I calculated the band gaps of 15 crystals that contain zinc with PBE+D3 in Quantum ESPRESSO, and the results are in the table below. The relaxation of the structures was done separately, with PBE, before these calculations. The mean atomic mass needs no calculation of this kind, since it follows from the formula of each crystal.

| crystal | structure | band gap (eV) | mean atomic mass (u) |
|---|---|---|---|
| Zn2CdHgSe4 | P3m1 | 0.000 | 94.96 |
| ZnHgTeS | P3m1 | 0.000 | 106.41 |
| Zn2GaIn3O8 | R-3m | 1.298 | 48.07 |
| ZnCd4TeSe4 | R3m | 0.000 | 95.85 |
| SrZnAlSi2 | P3m1 | 0.000 | 47.23 |
| Zn2Al2GaInO8 | C2/m | 2.358 | 35.52 |
| ZnO | wurtzite | 0.751 | 40.69 |
| ZnO | P4_2/mnm | 0.773 | 40.69 |
| Zn4CdS5 | I-4m2 | 1.687 | 53.42 |
| MgZnO2 | R3m | 1.693 | 30.42 |
| ZnSiN2 | Pna2_1 | 3.213 | 30.37 |
| Li2ZnCdP2 | P-4m2 | 0.930 | 42.27 |
| MgZnO2 | R-3m | 2.439 | 30.42 |
| MgZnSe2 | R3m | 1.547 | 61.91 |
| ZnHgSe2 | P6_3mc | 0.000 | 105.98 |

Taking the 3 crystals that contain mercury on their own, their band gap averages 0.000 eV, against 1.391 eV for the rest. Crystals with a larger band gap mostly have a lower mean atomic mass. Zn4CdS5 and ZnO (wurtzite) go against this. The band gap of Zn4CdS5 is larger (1.687 eV against 0.751 eV), but its mean atomic mass is higher than that of ZnO (wurtzite) (53.42 u against 40.69 u). The same happens with MgZnSe2 and SrZnAlSi2. Although MgZnSe2 has a larger band gap than SrZnAlSi2 (1.547 eV versus 0.000 eV), it has a mean atomic mass of 61.91 u, which is higher than the 47.23 u found for SrZnAlSi2.